Listed here are electron affinity and ionisation energy for 8 films with (100) faces. They were obtained from calculations with VASP 6.6.1 at the r2SCAN level. The calculations were performed on structures previously relaxed with PBE.

```
crystal,crystal structure,film,electron affinity (eV),ionisation energy (eV)
PdSe2(100),Pa-3,6.2 Å,5.237,5.32
CsClO3(100),Pmn2_1,16.4 Å,0.815,6.57
SnPbSe2(100),P4/nmm,4.3 Å,3.390,4.92
AgInTe2(100),P-42_1m,3.7 Å,4.458,5.22
Bi2Se3(100),Pnma,5.8 Å,4.445,5.75
Al2SeS(100),Pmn2_1,9.4 Å,4.078,5.38
SnO2(100),rutile,4.8 Å,6.210,8.43
RuTeSe(100),Pmn2_1,7.9 Å,4.848,4.95
```

Of the crystals listed, SnO2(100) has the highest ionisation energy, at 8.43 eV, and SnPbSe2(100) the lowest, at 4.92 eV. No clear dependence of the electron affinity on the ionisation energy can be read from the table. Splitting the table by whether the crystals contain selenium gives mean ionisation energies of 5.26 eV for those 5 crystals and 6.74 eV for the others.